# Crystals of three elements and their minimum direct gaps

So far, 16 crystals of three elements have been calculated with LDA in SIESTA, and their minimum direct gaps are listed in the table. The crystal structures used here had been relaxed beforehand with PBEsol. As for the mean atomic mass, it is given by the formula rather than computed.

| crystal | structure | minimum direct gap (eV) | mean atomic mass (u) |
|---|---|---|---|
| AlBN2 | Pmn2_1 | 4.56 | 16.45 |
| Zr3HfO8 | R-3m | 3.62 | 48.35 |
| LiTaO3 | Cmcm | 3.60 | 47.18 |
| Zr2HfO6 | Immm | 3.51 | 50.77 |
| LiH2N | I-4 | 3.33 | 5.74 |
| ScInO3 | R32 | 3.06 | 41.55 |
| Zr3SiO8 | R-3m | 2.34 | 35.81 |
| MgZnO2 | Pmc2_1 | 2.13 | 30.42 |
| SnPbO3 | cubic perovskite | 2.02 | 74.78 |
| Mg5TeS4 | I-4m2 | 1.89 | 37.74 |
| CrBO3 | R-3c | 1.25 | 22.16 |
| MgCdSe2 | P3m1 | 1.24 | 73.66 |
| CaLiP | P-62m | 1.21 | 26.00 |
| Pb2TeS | R-3m | 0.47 | 143.51 |
| LiGaS2 | P3m1 | 0.46 | 35.20 |
| GaIn4N5 | R-3m | 0.40 | 59.90 |

The largest minimum direct gap in the table belongs to AlBN2, at 4.56 eV, and the smallest to GaIn4N5, at 0.40 eV. As far as this table goes, knowing the mean atomic mass says little about the minimum direct gap. For Zr3SiO8 and LiGaS2, the mean atomic mass is about the same (35.81 u, 35.20 u), while the minimum direct gap differs clearly (2.34 eV, 0.46 eV).